Calculations with PET-OMat-S in UPET give the density, mean nearest-neighbour distance and formation energy of the 16 crystals that contain nitrogen listed below.

```
crystal   structure  density (g/cm³)  mean nearest-neighbour distance (Å)  formation energy (eV/atom)
Ru2N           R-3m           10.711                                 2.13                      0.4944
Ca2Mn2N      P4/mmm            3.512                                 2.39                     -0.1060
AlIn3N4      P6_3mc            6.107                                 2.01                     -0.3156
Cr4N3        I4/mmm            6.465                                 2.00                     -0.4120
HfPbSbN        P3m1            8.990                                 2.49                     -0.5234
V3Mo2N5        R-3m            7.379                                 2.08                     -0.6988
Al3InN4        C2/m            5.429                                 2.04                     -0.7504
Nb2CN          C2/m            7.789                                 2.22                     -0.7540
Ti3MoN2        Imm2            5.924                                 2.03                     -1.1015
Sc3Ga2N5       R-3m            5.273                                 2.20                     -1.1697
HfNb5N6       P-6m2            9.113                                 2.23                     -1.1845
HfSi2N4       I-42d            6.526                                 1.79                     -1.2022
Zr2NbCN2       Immm            7.279                                 2.26                     -1.3224
YScAlN3        Pmmm            4.769                                 2.19                     -1.4588
ZrHf2VN4       Cmmm           10.318                                 2.22                     -1.5873
Sc2TiN3       P-3m1            4.622                                 2.19                     -1.9114
```

For these crystals, the formation energy and the mean nearest-neighbour distance appear unrelated. The highest formation energy belongs to Ru2N (0.4944 eV/atom), the lowest formation energy to Sc2TiN3 (-1.9114 eV/atom). A calculated result does not mean that the crystal can be made. Some of these crystals are so far only on paper.